Distance to the site's neighbours and change in volume per atom for a set of point defects in crystals that contain magnesium

The table lists the distance to the site's neighbours and change in volume per atom of 19 point defects in crystals that contain magnesium. All values were calculated with PBE in VASP 6.6.1.

\begin{tabular}{lrrrr}
\hline
crystal & crystal structure & defect & mean distance to neighbours (Å) & change in volume (\%) \\
\hline
NaMgBO3 & C2/c & Si-doped, cell of 36 atoms & 1.63 & 3.85 \\
MgZn2CdO4 & Pm & 25\% Cu & 2.04 & -0.35 \\
MgZnCdO3 & P3m1 & Fe-doped, cell of 24 atoms & 2.16 & 0.43 \\
Mg2AlGa3O8 & Cm & 12.5\% F & 2.19 & 6.11 \\
MgZn3O4 & P3m1 & 16.7\% In & 2.22 & 4.51 \\
Mg2Zn5O7 & R3m & Ag-doped, cell of 42 atoms & 2.24 & 1.29 \\
MgZnO2 & P3m1 & Bi-doped, cell of 36 atoms & 2.26 & 4.25 \\
Mg2ZnCdO4 & P4/mmm & Cu-doped, cell of 32 atoms & 2.30 & 0.09 \\
Mg3Al2N4 & C2/c & 8.33\% Na & 2.50 & 1.36 \\
MgAl3B8 & P6/mmm & In-doped, cell of 48 atoms & 2.56 & 1.44 \\
Mg2PBr & Cm & 11.1\% Se, −3\% biaxial strain in the (11-20) plane & 2.60 & 0.68 \\
MgZnSe2 & R-3m & Al-doped, cell of 28 atoms & 2.63 & 0.25 \\
MgCd3S4 & P-43m & Se-doped, cell of 32 atoms & 2.64 & 0.87 \\
Mg3ZnS4 & Pm-3m & 16.7\% In & 2.67 & 3.67 \\
Mg2Zn2HgTe5 & R3m & Li-doped, cell of 30 atoms & 2.71 & -1.09 \\
Mg6ZnO7 & R-3m & 14.3\% Cl & 2.72 & 21.98 \\
Mg2ZnAg & Heusler & Cd-doped, cell of 32 atoms & 2.94 & 0.83 \\
BaMg2Bi2 & P-3m1 & 25\% In, +1.5\% biaxial strain in the (0001) plane & 3.01 & -0.39 \\
MgCd & P3m1 & 16.7\% In, +1.5\% biaxial strain in the (0001) plane & 3.26 & 2.62 \\
\hline
\end{tabular}

No clear trend connects the distance to the site's neighbours with the change in volume per atom in this set. Mg6ZnO7 with 14.3% Cl has the largest change in volume per atom, 21.98 %. Li-doped Mg2Zn2HgTe5 has the smallest change in volume per atom, −1.09 %.